Crystals that contain iron, calculated longitudinal speed of sound and shear modulus

Listed: 12 crystals that contain iron, with their longitudinal speed of sound and shear modulus from PET-OMat-S calculations in UPET.

```
crystal             longitudinal speed of sound (km/s)  shear modulus (GPa)
AlFe3O6 (R3)                                     8.223                 94.8
FeCoB2 (Pmn2_1)                                  8.003                139.8
Fe4SbAs3S4 (P1)                                  6.675                100.3
HfMn3Fe3Si5Ge (P1)                               6.431                103.9
Fe4Te3S5 (R3)                                    6.042                 87.7
Al2FeNi5 (I4/mmm)                                6.024                 75.0
Fe9Co5Ni2 (P4/mmm)                               5.513                 61.2
Fe4Co3Pd (Cmmm)                                  5.200                 48.7
Fe2CoRh (Heusler)                                5.141                 49.1
FePdSiGe (P2_1)                                  4.930                 54.9
MnFePd6 (Fm-3m)                                  4.730                 60.7
MnFeW2 (P4/mmm)                                  4.590                 56.5
```

Crystals with a higher longitudinal speed of sound mostly have a higher shear modulus as well. An exception: the longitudinal speed of sound of Fe4Co3Pd is higher than that of MnFePd6 (5.200 km/s against 4.730 km/s), but its shear modulus is lower (48.7 GPa against 60.7 GPa). The longitudinal speed of sound is highest for AlFe3O6 (8.223 km/s) and lowest for MnFeW2 (4.590 km/s). Mean longitudinal speed of sound: 4.953 km/s for the 3 crystals that contain palladium, 6.294 km/s for the rest.